Formation energy, density of states near the Fermi level, lattice parameter c and volume per atom of crystals of space group Pmc2_1

The table lists formation energy, density of states near the Fermi level, lattice parameter c and volume per atom for 8 crystals of space group Pmc2_1, calculated with PBEsol in VASP 6.6.1.

```
crystal   formation energy (eV/atom)  DOS within 0.2 eV of the Fermi level (states/eV per atom)  c (Å)  volume per atom (Å³)
CoCuSiGe                       -0.20                                                      0.316  5.283                 12.86
Ru2SiGe                        -0.41                                                      0.709  5.841                 13.90
ZrVSi2                         -0.62                                                      0.648  6.557                 15.25
ZrTaSi2                        -0.73                                                      0.420  6.679                 16.05
ZrNbSi2                        -0.81                                                      0.462  6.714                 16.15
ScTaSiGe                       -0.60                                                      0.238  6.754                 16.42
YTaSi2                         -0.61                                                      0.268  6.947                 17.42
SrTiSi2                        -0.34                                                      0.858  7.116                 21.79
```

The density of states near the Fermi level ranges from 0.238 states/eV per atom for ScTaSiGe to 0.858 states/eV per atom for SrTiSi2. There is no evident relation between the density of states near the Fermi level and the formation energy among the crystals listed. Averaged over the 3 crystals that contain tantalum, the density of states near the Fermi level is 0.309 states/eV per atom. For the rest it is 0.599 states/eV per atom. The series ZrVSi2 0.648 states/eV per atom, ZrNbSi2 0.462 states/eV per atom, ZrTaSi2 0.420 states/eV per atom varies one element down a group, and the density of states near the Fermi level goes down with every step.